For 13 crystals that contain indium I have computed the band gaps with G0W0@PBEsol, using VASP. The results are collected in the table below. The atomic positions and cell shapes are those obtained by an earlier relaxation with PBEsol. The mean atomic mass is derived from the formula of each crystal and not from the calculations.

| crystal | structure | mean atomic mass (u) | band gap (eV) |
|---|---|---|---|
| Al3InO6 | R3 | 29 | 5.8 |
| Sc2GaInO6 | P-6m2 | 37 | 3.9 |
| Sc2InN3 | P-3m1 | 41 | 2.1 |
| Al2InP3 | I-4m2 | 44 | 2.2 |
| AlInP2 | R3m | 51 | 2.0 |
| In2BAsP2 | Imm2 | 63 | 0.8 |
| AlIn5P6 | P-4m2 | 66 | 1.5 |
| GaIn3P4 | P-43m | 67 | 1.3 |
| In4AsP3 | P-4m2 | 78 | 0.8 |
| In4AsP3 | Amm2 | 78 | 0.8 |
| In3AsP2 | P3m1 | 80 | 0.6 |
| Al2In3SbAs4 | Cm | 82 | 0.8 |
| InI | Cmcm | 121 | 1.5 |

Looking down the table, I see that the crystals with a higher mean atomic mass mostly show a smaller band gap. Consider InI and In2BAsP2. The mean atomic mass is 121 u for InI and 63 u for In2BAsP2, so InI has the higher mean atomic mass. Its band gap, however, is larger: 1.5 eV, as against 0.8 eV. I have separated the 5 crystals that contain arsenic from the rest. Their mean band gap is 0.8 eV, against 2.5 eV for the others. No crystal in the table exceeds Al3InO6 in band gap (5.8 eV), and none falls below In3AsP2 (0.6 eV).